Crystals of space group Pm-3m compared by band gap, volume per atom and shear modulus

This table holds band gap, volume per atom and shear modulus for 6 crystals of space group Pm-3m. The values come from LAK calculations in VASP 6.6.1.

\begin{tabular}{lrrr}
\hline
crystal & band gap (eV) & volume per atom (Å³) & shear modulus (GPa) \\
\hline
Li4IBr3 & 5.8 & 23.079 & 15 \\
ScIn3N4 & 0.8 & 12.719 & 103 \\
Li4I3Br & 5.1 & 26.806 & 13 \\
Ba4Se3S & 2.6 & 36.893 & 24 \\
Ba4TeSe3 & 2.4 & 39.912 & 22 \\
Sc3InN4 & 1.1 & 12.034 & 141 \\
\hline
\end{tabular}

As a rule, a higher shear modulus goes with a smaller band gap in this table. Li4IBr3 runs against this: its shear modulus is higher than that of Li4I3Br (15 GPa against 13 GPa), but its band gap is larger (5.8 eV against 5.1 eV). The highest shear modulus belongs to Sc3InN4, the lowest to Li4I3Br.